Calculated transverse speed of sound, longitudinal speed of sound and formation energy for crystals that contain tantalum

For 7 crystals that contain tantalum, the table gives the transverse speed of sound, longitudinal speed of sound and formation energy as calculated with HSE06 using the unnamed plane-wave code. The mean atomic mass is not a calculated result but follows from the formula.

| crystal | structure | transverse speed of sound (km/s) | mean atomic mass (u) | longitudinal speed of sound (km/s) | formation energy (eV/atom) |
|---|---|---|---|---|---|
| Y2TaP3O | Immm | 3.20 | 67 | 5.921 | −1.510 |
| ZrTaC2 | P-3m1 | 4.59 | 74 | 7.501 | −0.889 |
| ZrTa3C4 | Pmmm | 4.34 | 85 | 7.143 | −0.828 |
| Ta3NbB4 | Pm-3m | 3.75 | 85 | 6.432 | −0.767 |
| TaNbAl10Pt4 | Cmmm | 2.77 | 83 | 5.164 | −0.723 |
| Ta2Al3Rh | P6_3/mmc | 3.41 | 91 | 5.891 | −0.683 |
| TaNb5 | F-43m | 2.33 | 108 | 5.199 | 0.089 |

As a rule, the transverse speed of sound is higher where the longitudinal speed of sound is higher, with some exceptions. Y2TaP3O has a higher longitudinal speed of sound than Ta2Al3Rh (5.921 km/s against 5.891 km/s). Its transverse speed of sound, at 3.20 km/s, is nevertheless lower than the 3.41 km/s of Ta2Al3Rh. Averaged over the 3 crystals that contain niobium, the transverse speed of sound is 2.95 km/s, against 3.88 km/s for the rest. The transverse speed of sound ranges from 2.33 km/s for TaNb5 to 4.59 km/s for ZrTaC2.